Each row of the table is one of 11 single layers. The columns give work function and mean nearest-neighbour distance, calculated with PBE and the program CP2K.

| crystal | work function (eV) | mean nearest-neighbour distance (Å) |
|---|---|---|
| SbI2 | 4.917 | 3.37 |
| ZrHfTe2Se2 | 5.019 | 2.76 |
| HfNbSe4 | 5.137 | 2.65 |
| NbWTe2Se2 | 5.009 | 2.63 |
| ZrMoSe4 | 5.197 | 2.62 |
| Rh3IrAs4I4 | 4.584 | 2.58 |
| PtWSe4 | 4.912 | 2.55 |
| TiSnSe2S2 | 6.007 | 2.52 |
| Ta4MoS10 | 5.910 | 2.45 |
| Nb2PdSe2S4 | 5.628 | 2.45 |
| MnSe | 4.541 | 2.40 |

The mean nearest-neighbour distance ranges from 2.40 Å for MnSe to 3.37 Å for SbI2. So SbI2 has the largest value, and MnSe has the smallest. Now we compare the mean nearest-neighbour distance with the work function. In this table, no clear relation between them can be seen. Take PtWSe4 (mean nearest-neighbour distance 2.55 Å) and TiSnSe2S2 (mean nearest-neighbour distance 2.52 Å). These values are close. The work functions, 4.912 eV and 6.007 eV, are not.